Calculated minimum direct gap and volume per atom of crystals of three elements

The minimum direct gap and volume per atom shown here for 10 crystals of three elements were not measured but calculated, with PBE as implemented in VASP. The mean atomic mass required no calculation of the crystal and was obtained from the formula alone.

\begin{tabular}{lrrr}
\hline
crystal & minimum direct gap (eV) & mean atomic mass (u) & volume per atom (Å³) \\
\hline
K2PtI6 (Fm-3m) & 0.437 & 115 & 41.23 \\
NaAu3O2 (P-3m1) & 1.530 & 108 & 22.18 \\
Ga2AsP (C2) & 0.819 & 61 & 22.23 \\
K6ZnSe4 (P6\_3mc) & 1.691 & 56 & 33.36 \\
Na3AsSe3 (P2\_13) & 2.054 & 54 & 26.01 \\
MgCd3O4 (Cm) & 0.342 & 53 & 15.75 \\
MgBeSe2 (P6\_3mc) & 2.605 & 48 & 21.95 \\
Li5TaS5 (C2/m) & 0.958 & 34 & 18.33 \\
Y2Si2O7 (C2/m) & 4.870 & 31 & 13.32 \\
ZnBeO2 (I-42d) & 2.653 & 27 & 9.30 \\
\hline
\end{tabular}

- Among these crystals, ZnBeO2 had the smallest volume per atom (9.30 Å³) and K2PtI6 the largest (41.23 Å³).
- Crystals with a higher mean atomic mass generally also had a larger volume per atom.
- An exception to this tendency was NaAu3O2: its mean atomic mass was higher than that of K6ZnSe4 (108 u against 56 u), yet its volume per atom was smaller (22.18 Å³ against 33.36 Å³).
- Averaged over the 4 crystals that contain oxygen, the volume per atom was 15.14 Å³, compared with 27.18 Å³ for the remaining crystals.

Calculations with PBE generally overestimate volumes slightly, and the densities they give are correspondingly a little low.